### Table of net spin moment per atom and formation energy for crystals of space group Cmm2 that contain oxygen

The following 8 crystals of space group Cmm2 that contain oxygen were calculated with PBE in VASP, and the table gives their net spin moment per atom and formation energy. Unlike the other columns, the mean atomic mass is obtained from the formula and not computed.

| crystal | mean atomic mass (u) | net moment per atom (μB) | formation energy (eV/atom) |
|---|---|---|---|
| TaIr2RuO8 | 66.2 | 0.069 | -1.3710 |
| NbIr2RuO8 | 58.9 | 0.048 | -1.3302 |
| VIr2RuO8 | 55.4 | 0.055 | -1.2460 |
| HfTaNbVO8 | 52.6 | 0.250 | -2.8165 |
| HfTiTaNbO8 | 52.4 | 0.164 | -2.9251 |
| TiNbV2O8 | 30.9 | 0.250 | -2.6207 |
| Ti2VMoO8 | 30.9 | 0.250 | -2.5631 |
| Ti2VGeO8 | 28.9 | 0.083 | -2.4775 |

In the series VIr2RuO8 0.055 μB, NbIr2RuO8 0.048 μB, TaIr2RuO8 0.069 μB, where one element changes down its group, the net spin moment per atom does not change monotonically. A larger net spin moment per atom mostly goes with a lower formation energy in this set. A counterexample is TiNbV2O8 against HfTiTaNbO8: its net spin moment per atom is larger (0.250 μB against 0.164 μB), but its formation energy of -2.6207 eV/atom is higher than the -2.9251 eV/atom of HfTiTaNbO8.

Whether each of these crystals can be synthesised is not shown by calculations of this kind, and some are known only on paper.